The following table holds calculated values of the density and lattice parameter a for 8 crystals of the CsCl type. The calculations were done with PBE+D4 in CP2K 2026.2. The column with the mean atomic mass is given by the formula alone and is not a calculated result.

\begin{tabular}{lrrr}
\hline
crystal & density (g/cm³) & mean atomic mass (u) & a (Å) \\
\hline
LiAu & 11.7 & 101.95 & 3.067 \\
ZnAu & 14.0 & 131.18 & 3.144 \\
MgAu & 10.4 & 110.64 & 3.261 \\
CdAu & 13.8 & 154.69 & 3.340 \\
LiMg & 1.3 & 15.62 & 3.416 \\
KCl & 2.3 & 37.27 & 3.792 \\
BaHg & 7.9 & 168.96 & 4.145 \\
CsAu & 6.8 & 164.94 & 4.314 \\
\hline
\end{tabular}

Of all crystals listed, CsAu has the largest lattice parameter a, at 4.314 Å, and LiAu the smallest, at 3.067 Å. Where the lattice parameter a is larger, the density is mostly lower. This does not hold for BaHg and LiMg. The lattice parameter a of BaHg is larger (4.145 Å against 3.416 Å), but its density is higher, at 7.9 g/cm³ against 1.3 g/cm³.